## Elastic constant C13, bulk modulus and Young's modulus for a set of crystals of space group R-3m

Calculations with SevenNet-l3i5 in SevenNet give the elastic constant C13, bulk modulus and Young's modulus for each of the 11 crystals of space group R-3m in the table.

| crystal | C13 (GPa) | bulk modulus (GPa) | Young's modulus (GPa) |
|---|---|---|---|
| Al4InN5 | 125.9 | 259 | 333.19 |
| Ge3Sn3N8 | 104.9 | 180 | 259.13 |
| CuRu3 | 235.2 | 298 | 217.98 |
| Hf2SiGe3N8 | 149.4 | 222 | 184.41 |
| Ru5Si4Ge | 228.6 | 264 | 158.18 |
| Rh3Si2Se2 | 68.9 | 119 | 137.18 |
| Mn3Ni3Ge2 | 86.2 | 156 | 100.71 |
| Pd3Bi2O2 | 67.9 | 86 | 60.08 |
| LiDy4Cd2Re | 26.4 | 51 | 32.11 |
| LiDy4Cd2Fe | 26.4 | 43 | 30.46 |
| Cs2Pb3Bi | 19.7 | 24 | 20.20 |

There is a general trend in the table. When the bulk modulus is higher, the elastic constant C13 is in most cases higher as well. Compare Al4InN5 with Hf2SiGe3N8: the bulk modulus is higher for Al4InN5 (259 GPa) than for Hf2SiGe3N8 (222 GPa), while the elastic constant C13 of Al4InN5 (125.9 GPa) is lower than that of Hf2SiGe3N8 (149.4 GPa). This is an exception to the tendency. The highest elastic constant C13 belongs to CuRu3, at 235.2 GPa. The lowest elastic constant C13 belongs to Cs2Pb3Bi, at 19.7 GPa. Compare Al4InN5 and Ru5Si4Ge. With a bulk modulus of 259 GPa and 264 GPa, they are almost alike in this respect, yet the elastic constant C13 is 125.9 GPa for Al4InN5 and 228.6 GPa for Ru5Si4Ge.